Calculated maximum zone-centre phonon frequency without LO shift and minimum optical phonon frequency of crystals of space group P4/mmm

The table lists the maximum zone-centre phonon frequency without LO shift and minimum optical phonon frequency of 15 crystals of space group P4/mmm, calculated with MACE-MPA-0 in MACE. The mean atomic mass was derived from the formula rather than computed.

| crystal | max. phonon at Γ, no LO shift (cm⁻¹) | mean atomic mass (u) | min. optical phonon at Γ (cm⁻¹) |
|---|---|---|---|
| NbSiCN | 391.09 | 37 | -430 |
| Zr2AuPO6 | 709.17 | 51 | -417 |
| AlAgSn2O6 | 772.20 | 47 | -349 |
| ZrGeN2 | 337.95 | 48 | -313 |
| Sr2LaTaO6 | 792.77 | 59 | -273 |
| LaLuGa2O6 | 762.82 | 55 | -261 |
| NaTiNb2O6 | 675.63 | 35 | -195 |
| ZrHfCd2O6 | 767.20 | 59 | -192 |
| Al5RuW2 | 328.95 | 75 | -83 |
| Co5Si3Ge2 | 398.17 | 52 | 25 |
| Al6RhIr5 | 401.56 | 102 | 53 |
| ZnInPt6 | 173.77 | 169 | 57 |
| Mn4Zn3Au | 210.84 | 77 | 72 |
| HfTiN2 | 506.85 | 64 | 140 |
| TiCo2Ir | 248.19 | 89 | 145 |

- On the whole, the minimum optical phonon frequency rose with the mean atomic mass, though not in every case.
- Zr2AuPO6 and NaTiNb2O6 went against this. Zr2AuPO6 had the higher mean atomic mass, 51 u against 35 u, but its minimum optical phonon frequency, -417 cm⁻¹, was lower than the -195 cm⁻¹ of NaTiNb2O6.
- Another pair that did not follow the tendency was Al6RhIr5 and HfTiN2. Al6RhIr5 had the higher mean atomic mass (102 u versus 64 u), but its minimum optical phonon frequency was lower, at 53 cm⁻¹ against 140 cm⁻¹.
- For minimum optical phonon frequency, the extremes were TiCo2Ir at 145 cm⁻¹ and NbSiCN at -430 cm⁻¹.
- The mean minimum optical phonon frequency was -281 cm⁻¹ for the 6 crystals that contain oxygen, against -37 cm⁻¹ for the rest.

In the phonon table, negative frequencies stood for imaginary ones, which meant that the structure was not stable in this form.